**Effective hole mass, volume per atom and minimum direct gap across crystals that contain indium**

For 11 crystals that contain indium I calculated the effective hole mass, volume per atom and minimum direct gap with LDA, using CP2K, and collected the results in the table below.

| crystal | hole mass (mₑ) | volume per atom (Å³) | minimum direct gap (eV) |
|---|---|---|---|
| AlInP2 (R3m) | 0.24 | 22.3 | 1.527 |
| AlInTeSe (P3m1) | 0.32 | 29.1 | 0.362 |
| ScInN2 (P3m1) | 0.56 | 14.2 | 1.565 |
| Al2InF9 (P4/mmm) | 2.78 | 13.7 | 4.881 |
| GaInB2N4 (Pm) | 0.49 | 10.3 | 0.775 |
| ScInN2 (R-3m) | 0.40 | 11.6 | 2.713 |
| Al2GaInP4 (Cm) | 0.28 | 21.1 | 1.657 |
| Cs2GaInSe4 (I-42m) | 0.51 | 30.1 | 1.774 |
| Y2ScInN4 (Pmmm) | 0.41 | 12.9 | 0.527 |
| Al3InP4 (P-4m2) | 0.30 | 21.1 | 1.467 |
| In2CdS4 (spinel) | 0.92 | 22.4 | 1.174 |

For these crystals, knowing the effective hole mass doesn't tell you much about the minimum direct gap. The largest minimum direct gap in the table belongs to Al2InF9 (4.881 eV). The smallest belongs to AlInTeSe (0.362 eV).